This data set contains 12 crystals of space group Pmmm. For each, UPET 0.3.1 with PET-MAD-S 1.6 provides the calculated Young's modulus and density.

```
crystal      Young's modulus (GPa)  density (g/cm³)
CdHg2SnTe4                      51              8.1
CdHg2SnSe4                      60              8.1
La2In3Sn2Pb                     61              8.2
CdHg2SnS4                       62              7.3
Ti2Ta2Si3Ge                    171              8.3
AgPtW3Mo3                      212             15.2
Ta4Si3Ge                       228             11.4
VPdPt                          236             13.7
Nb8C3N5                        298              8.0
Sc3GaN4                        353              5.0
Zr2CN                          365              6.8
Ta5VC6                         381             13.2
```

At 381 GPa, the Young's modulus of Ta5VC6 is the highest in the table. CdHg2SnTe4 sits at the other end with 51 GPa. Across these crystals, the Young's modulus and the density do not relate in any obvious pattern.